This memo covers 6 sheets that contain bismuth. Their ionisation energy, energy above the bulk, electron affinity and band gap come from rVV10 calculations run in VASP 6.6.1 and are given in the table that follows.

```
crystal,form,ionisation energy (eV),energy above the bulk (J/m²),electron affinity (eV),band gap (eV)
InBiI2Br4,single layer,6.78,0.2,4.691,2.1
Bi2Te3,single layer,5.51,0.4,4.708,0.8
Bi4Se3S3,single layer,5.49,0.6,4.487,1.0
GeBiTe3,2 layers,5.18,0.4,4.745,0.4
SiBiTe3,3 layers,5.11,0.4,4.369,0.7
BiSe2,3 layers,4.99,0.6,4.281,0.7
```

In most rows, a larger band gap is paired with a higher ionisation energy. Treat this as a tendency, not a rule. A counterexample: BiSe2 (band gap 0.7 eV, ionisation energy 4.99 eV) and GeBiTe3 (band gap 0.4 eV, ionisation energy 5.18 eV). The band gap of BiSe2 is larger, yet its ionisation energy is lower. The largest band gap in the table belongs to InBiI2Br4, and the smallest band gap belongs to GeBiTe3. Group the rows into the 3 crystals that contain tellurium and the rest. The first group has a mean band gap of 0.6 eV, the second a mean of 1.3 eV.